Crystals that contain sulfur: effective hole mass, effective electron mass and minimum direct gap

The table lists 7 crystals that contain sulfur with their effective hole mass, effective electron mass and minimum direct gap. I calculated all values with r2SCAN+D3(BJ) in VASP 6.6.1.

```
crystal,structure,hole mass (mₑ),electron mass (mₑ),minimum direct gap (eV)
InBi3S6,R3m,0.95,0.2,1.191
HfSn3S8,C2/m,0.76,0.5,1.449
GaS,P6_3/mmc,0.48,0.6,2.288
NbReMoS6,Cm,0.85,0.8,1.081
Hg3AsSe3SI,P6_3mc,1.27,0.2,1.646
GaSb3Te2SeS3,Cm,0.58,0.3,0.641
Ga5In3Se6S2,P3m1,0.35,0.2,1.220
```

Of all entries, GaS shows the largest minimum direct gap, 2.288 eV. At the other end is GaSb3Te2SeS3, with 0.641 eV. I find no clear link between the effective electron mass and the minimum direct gap for these crystals.